## Films with (0001) faces: electron affinity and surface energy

Below are 9 films with (0001) faces with their electron affinity and surface energy. We computed them with PBEsol, using GPAW 26.7.0.

```
crystal         crystal structure    film  electron affinity (eV)  surface energy (J/m²)
In2O3(0001)                  R-3c  14.5 Å                     5.2                    1.2
GeO2(0001)                 P3_221  15.2 Å                     4.9                    0.6
Ti3Zn2O8(0001)               R-3m   9.4 Å                     4.3                    0.3
Sb(0001)                     R-3m   3.7 Å                     4.2                    0.3
RbMo3Te3(0001)             P6_3/m   9.1 Å                     4.1                    0.8
Na3Bi(0001)              P6_3/mmc  14.4 Å                     2.8                    0.3
Na3P(0001)               P6_3/mmc  17.5 Å                     2.2                    0.4
MgGeO3(0001)                  R-3  13.8 Å                     2.0                    1.0
Al2O3(0001)                  R-3c  17.4 Å                     1.6                    1.8
```

The mean surface energy is 1.0 J/m² for the 5 crystals that contain oxygen and 0.5 J/m² for the rest. In this set, the surface energy does not follow the electron affinity in any clear way.